**Table: densities of states near the Fermi level of crystals of space group Fmmm**

Using CP2K at the PBE level, we calculated the densities of states near the Fermi level of 11 crystals of space group Fmmm. The values are listed below. Each crystal structure was first relaxed with PBEsol, and the calculations were then performed on the relaxed structures. Unlike the other columns, the mean atomic mass was not calculated. It is fixed by the formula of each crystal.

| crystal | mean atomic mass (u) | DOS within 0.2 eV of the Fermi level (states/eV per atom) |
|---|---|---|
| NbW4 | 165.7 | 0.41 |
| NbW2 | 153.5 | 0.45 |
| Ti2W5 | 145.0 | 0.88 |
| GaAgTeSe | 96.0 | 0.05 |
| AlCuIr | 94.2 | 0.42 |
| NbW2Si6 | 69.9 | 0.27 |
| MnAlIn | 65.6 | 0.58 |
| AlCuRh | 64.5 | 0.61 |
| AlCuRu | 63.9 | 0.59 |
| Fe2Co | 56.9 | 0.60 |
| AlGaCu | 53.4 | 0.32 |

For this set of crystals, the mean atomic mass neither rises nor falls consistently with the density of states near the Fermi level. The density of states near the Fermi level ranges from 0.05 states/eV per atom for GaAgTeSe to 0.88 states/eV per atom for Ti2W5.